We look at 8 crystals that contain chlorine. Their heat capacity at 300 K, transverse speed of sound, elastic constant C11 and refractive index were calculated with PBEsol. The code was VASP 6.6.1.

| crystal | structure | isobaric heat capacity at 300 K (J/(K·mol of atoms)) | transverse speed of sound (km/s) | C11 (GPa) | long-wavelength refractive index |
|---|---|---|---|---|---|
| KCl | rock salt | 25.6 | 2.2 | 44 | 1.544 |
| RbCl | rock salt | 25.8 | 1.7 | 39 | 1.547 |
| BaSrCl4 | P4/mmm | 25.0 | 2.0 | 53 | 1.739 |
| CaCl2 | fluorite | 24.9 | 2.4 | 95 | 1.795 |
| LaCl3 | P6_3/m | 24.1 | 2.2 | 51 | 1.981 |
| NaAgCl2 | P4/mmm | 25.8 | 1.8 | 56 | 2.000 |
| Ca2NCl | R-3m | 22.6 | 3.8 | 135 | 2.178 |
| Ca2PCl | R-3m | 24.1 | 3.1 | 81 | 2.397 |

The refractive index ranges from 1.544 for KCl to 2.397 for Ca2PCl. Refractive index and elastic constant C11 tend to go together. Where the refractive index is higher, the elastic constant C11 is usually higher too. NaAgCl2 and CaCl2 are one exception. The refractive index of NaAgCl2 is higher (2.000 against 1.795). But its elastic constant C11 is lower (56 GPa against 95 GPa). The mean refractive index is 2.123 for the 3 crystals that contain calcium, and 1.762 for the others.